### Worked example: effective electron mass and band gap of crystals that contain tin

Here we look at 13 crystals that contain tin. For each one, the effective electron mass and band gap were calculated with PBE+D3(BJ), using CP2K 2026.2. Before these calculations, the crystal structures were relaxed with a different method, PBEsol.

```
crystal      structure  electron mass (mₑ)  band gap (eV)
Cs4SnPbCl12     P4/mmm                0.66          1.785
Cs2SnCl6         Fm-3m                0.56          2.655
SnSiO4              P2                0.47          2.203
Li2Sn2O5          Ccc2                0.43          2.007
ZnCdSn2O4         Pmm2                0.41          1.204
Si5SnC6             R3                0.36          2.564
SiGeSnN4            Cm                0.27          1.258
Zn4SiSnO8          I-4                0.27          1.866
Cd4SiSnO8          I-4                0.23          1.047
SiGeSn2O8         P2/m                0.23          1.457
SiSn3O8           Pmm2                0.21          1.156
KLaSn2O6        P4/mmm                0.20          1.392
Ge3Sn3N8           P-6                0.18          0.936
```

In most cases, a crystal whose band gap is larger also has a larger effective electron mass. Not every pair follows this. The effective electron mass of Si5SnC6 (0.36 mₑ) is smaller than that of Cs4SnPbCl12 (0.66 mₑ), even though Si5SnC6 has a larger band gap, 2.564 eV against 1.785 eV.

We see this again for SiGeSn2O8 and ZnCdSn2O4. Here SiGeSn2O8 has the larger band gap, 1.457 eV compared with 1.204 eV for ZnCdSn2O4. Even so, its effective electron mass is smaller, at 0.23 mₑ as opposed to 0.41 mₑ. Of the crystals in the table, Cs2SnCl6 has the largest band gap, at 2.655 eV, and Ge3Sn3N8 has the smallest, at 0.936 eV. The mean band gap is 1.217 eV for the 3 crystals that contain germanium, and 1.788 eV for those that do not.